All values in the following table come from PBEsol calculations in VASP and give the shear modulus, formation energy, Debye temperature and density of states near the Fermi level of 19 crystals of space group Pmm2.

| crystal | shear modulus (GPa) | formation energy (eV/atom) | elastic Debye temperature (K) | DOS within 0.2 eV of the Fermi level (states/eV per atom) |
|---|---|---|---|---|
| LuZrHf2 | 55 | 0.03 | 257.7 | 0.78 |
| NiIrSiGe | 84 | -0.42 | 387.9 | 0.29 |
| NiRu3 | 153 | 0.09 | 511.6 | 1.00 |
| TaNbN2 | 243 | -1.37 | 680.8 | 0.07 |
| GaAuAsP | 22 | -0.03 | 211.0 | 0.35 |
| Ta2WMoN4 | 189 | -0.88 | 560.0 | 0.38 |
| HfTi2MoN4 | 164 | -1.54 | 662.4 | 0.48 |
| CuAg5Sn2 | 28 | -0.01 | 215.2 | 0.28 |
| MnCoB4 | 165 | -0.31 | 903.9 | 0.27 |
| TaVN2 | 254 | -1.32 | 735.7 | 0.10 |
| Ni2SiGe | 45 | -0.39 | 358.1 | 0.31 |
| Ag3Pd3Sn2 | 33 | -0.27 | 228.2 | 0.39 |
| AlNi2Cu | 71 | -0.27 | 454.3 | 0.54 |
| TiAl3 | 67 | -0.25 | 586.8 | 0.66 |
| GaAl3As4 | 40 | -0.12 | 366.2 | 0.42 |
| Ta2SiGe | 55 | -0.27 | 285.9 | 0.36 |
| NiAg5Sn2 | 31 | -0.01 | 228.1 | 0.34 |
| ScTaAlGa | 66 | -0.34 | 373.9 | 0.64 |
| TiVGe2 | 65 | -0.37 | 417.6 | 0.64 |

There is a general tendency for the shear modulus to be higher in crystals whose Debye temperature is higher, with some exceptions. One exception to this is GaAl3As4, which has a higher Debye temperature than LuZrHf2 (366.2 K against 257.7 K), yet its shear modulus of 40 GPa is lower than the 55 GPa of LuZrHf2. Of all the crystals in the table, MnCoB4 has the highest Debye temperature at 903.9 K, while GaAuAsP has the lowest at 211.0 K.